Calculations with PBEsol in Quantum ESPRESSO 7.5 provided the minimum direct gaps of the 10 crystals that contain nitrogen in the table. Prior to these calculations, the crystal structures were relaxed with PBE. The mean atomic mass in the table is determined by the composition alone and is not an output of the calculations.

| crystal | mean atomic mass (u) | minimum direct gap (eV) |
|---|---|---|
| Ge3N4 (I-43d) | 39 | 1.5 |
| ZnGeN2 (Pna2_1) | 42 | 1.6 |
| Al2InN3 (Cm) | 35 | 1.7 |
| ScAlN2 (R-3m) | 25 | 1.5 |
| B2PN (R3m) | 17 | 1.3 |
| Al2GaN3 (Cm) | 28 | 3.1 |
| LaCuNCl (R3m) | 63 | 2.1 |
| YAl2InN4 (Cmmm) | 39 | 1.3 |
| Sc3InN4 (Pmmm) | 38 | 0.7 |
| Si3Ge3N8 (P-6) | 30 | 3.0 |

Within this table, the mean atomic mass cannot be inferred from the minimum direct gap. The two show no clear trend.